Computed distance to the site's neighbours and change in volume per atom for point defects in crystals that contain oxygen

For 7 point defects in crystals that contain oxygen I calculated distance to the site's neighbours and change in volume per atom with LDA+U. The runs were done in SIESTA, and the results are in the table.

\begin{tabular}{lrrrr}
\hline
crystal & crystal structure & defect & mean distance to neighbours (Å) & change in volume (\%) \\
\hline
GaCuO2 & P6\_3/mmc & 6.25\% F & 2.0696 & 2.1 \\
Sr2ZrTiO6 & I4/m & 16.7\% N & 2.0590 & 2.0 \\
Zr2HfTiO8 & Pm & N-doped, cell of 24 atoms & 2.0138 & -0.1 \\
MgZn4O5 & Imm2 & 12.5\% Fe & 1.9725 & 0.6 \\
Zn3CdO4 & Pm & Cu-doped, cell of 32 atoms & 1.9509 & -2.2 \\
ZnO & P6\_3mc & 25\% Cu & 1.9399 & -1.3 \\
TaVO5 & Pmm2 & 5\% N & 1.6811 & -1.4 \\
\hline
\end{tabular}

Sorting by change in volume per atom roughly sorts by distance to the site's neighbours as well, with a larger change in volume per atom usually meaning a larger distance to the site's neighbours. Compare MgZn4O5 with 12.5% Fe with N-doped Zr2HfTiO8: change in volume per atom 0.6 % against −0.1 %, so MgZn4O5 with 12.5% Fe has the larger change in volume per atom. Its distance to the site's neighbours, 1.9725 Å, is still smaller than the 2.0138 Å of N-doped Zr2HfTiO8. Of all entries, GaCuO2 with 6.25% F has the largest distance to the site's neighbours, at 2.0696 Å. TaVO5 with 5% N has the smallest, at 1.6811 Å.